## Outward shift of the neighbours, defect formation energy and maximum shift of a host atom of point defects in crystals that contain aluminium

Below are the outward shift of the neighbours, defect formation energy and maximum shift of a host atom of 7 point defects in crystals that contain aluminium. They were calculated with SevenNet 0.13.0, using SevenNet-0.

| crystal | crystal structure | defect | mean outward shift of neighbours (Å) | defect formation energy (eV) | max. shift of a host atom (Å) |
|---|---|---|---|---|---|
| Al2Ga3N5 | Cm | Al-on-Ga antisite (site 3 of 3), cell of 30 atoms | -0.06 | -1.860 | 0.06 |
| Al3Ga2Sb5 | Imm2 | Al-on-Ga antisite, cell of 30 atoms | 0.00 | -0.095 | 0.01 |
| Al6Co2Ni3Ir | I4/mmm | Al-on-Ni antisite (14-fold site), cell of 24 atoms | 0.06 | 0.703 | 0.11 |
| VAl3 | I4/mmm | Al vacancy (site 2 of 2), cell of 35 atoms | -0.04 | 1.000 | 0.26 |
| AlGaInSb3 | Cm | Al vacancy (site 1 of 2), cell of 23 atoms | -0.22 | 1.332 | 0.32 |
| CaAl2Ni3 | P6/mmm | Ca vacancy, cell of 35 atoms | 0.04 | 1.903 | 1.52 |
| Al2AsP | R3m | Al-on-P antisite, +4.5% biaxial strain in the (0001) plane, cell of 28 atoms | 0.17 | 2.431 | 0.19 |

Of all entries, the maximum shift of a host atom of the Ca vacancy in CaAl2Ni3 was largest (1.52 Å), and that of the Al-on-Ga antisite in Al3Ga2Sb5 was smallest (0.01 Å). Crystals with a larger maximum shift of a host atom mostly had a higher defect formation energy as well. The Al vacancy in AlGaInSb3 and the Al-on-P antisite in Al2AsP did not follow this tendency. The Al vacancy in AlGaInSb3 had the larger maximum shift of a host atom of the two (0.32 Å against 0.19 Å), but its defect formation energy of 1.332 eV was lower than the 2.431 eV of the Al-on-P antisite in Al2AsP.

The pure elements served as the reservoir for exchanged atoms, and the defects were neutral.